## Single layers: computed ionisation energy and electron affinity

Calculations with PBE+rVV10L in VASP were carried out for 13 single layers, and the resulting ionisation energy and electron affinity are collected in the table. Prior to these calculations, the geometries were relaxed using another method, PBE.

| crystal | ionisation energy (eV) | electron affinity (eV) |
|---|---|---|
| Bi2Te2S | 5.51 | 4.61 |
| ZrPb3S8 | 6.62 | 6.57 |
| ScSbTe3 | 5.10 | 4.38 |
| SnSeS | 6.21 | 5.28 |
| Bi4TeS5 | 6.34 | 5.32 |
| Bi4Te3S3 | 5.58 | 5.11 |
| Bi2Te3 | 5.47 | 4.55 |
| GeSeS | 5.78 | 5.74 |
| BiSbTe3 | 5.22 | 4.48 |
| PtSeS | 5.91 | 4.49 |
| GaSbTe3 | 4.84 | 4.69 |
| ZrTi3S8 | 5.96 | 5.74 |
| SiSe2 | 5.68 | 5.23 |

- A higher ionisation energy mostly goes together with a larger electron affinity in this table.
- Exceptions exist, such as PtSeS compared with Bi4Te3S3. The ionisation energy of PtSeS (5.91 eV) is higher than that of Bi4Te3S3 (5.58 eV), but its electron affinity (4.49 eV) is smaller than 5.11 eV.
- The electron affinity of PtSeS (4.49 eV) and that of ZrTi3S8 (5.74 eV) differ clearly, even though their ionisation energy is almost the same (5.91 eV and 5.96 eV).